In this exercise we examine 14 films with (001) faces. The table reports their net spin moment per atom, work function and density of states near the Fermi level, each calculated with LDA as implemented in SIESTA 5.4.2. All structures entered the calculations in the form obtained from an earlier relaxation with PBEsol.

| crystal | crystal structure | film | net moment per atom (μB) | work function (eV) | DOS within 0.2 eV of the Fermi level (states/eV per atom) |
|---|---|---|---|---|---|
| FeCo2Pd2(001) | C2/m | 10.4 Å | 1.4 | 4.801 | 1.0 |
| CoRh(001) | C2/m | 15.8 Å | 1.0 | 4.952 | 1.6 |
| MgCo2O3(001) | – | 12 Å, Mg at the surface | 1.0 | 3.165 | 1.2 |
| Co2NiPt(001) | – | 9 Å, Ni at the surface | 1.1 | 4.793 | 1.4 |
| MnSe2(001) | Pa-3 | 8.7 Å | 0.7 | 4.933 | 0.7 |
| VO2(001) | rutile | 5.6 Å | 0.3 | 4.913 | 0.5 |
| NiCu(001) | C2/m | 11.5 Å | 0.1 | 4.571 | 1.2 |
| MnSi(001) | P2_13 | 8.9 Å | 0.7 | 4.351 | 0.7 |
| CoO(001) | – | 12 Å, Co at the surface | 1.4 | 4.880 | 1.7 |
| Fe2Si(001) | I4/mmm | 8.8 Å | 1.0 | 4.562 | 1.1 |
| Co5Ni(001) | P2/m | 12.0 Å | 1.4 | 5.156 | 1.2 |
| NiPd(001) | C2/m | 17.3 Å | 0.5 | 5.198 | 1.6 |
| Cr3Se4(001) | C2/m | 11.2 Å | 1.4 | 4.944 | 0.5 |
| Co2Ni3(001) | Immm | 12.2 Å | 1.1 | 4.309 | 1.3 |

For these crystals, knowing the density of states near the Fermi level tells us little about the net spin moment per atom. Averaged over the 7 crystals that contain cobalt, the density of states near the Fermi level is 1.3 states/eV per atom. For the remaining crystals the mean is 0.9 states/eV per atom.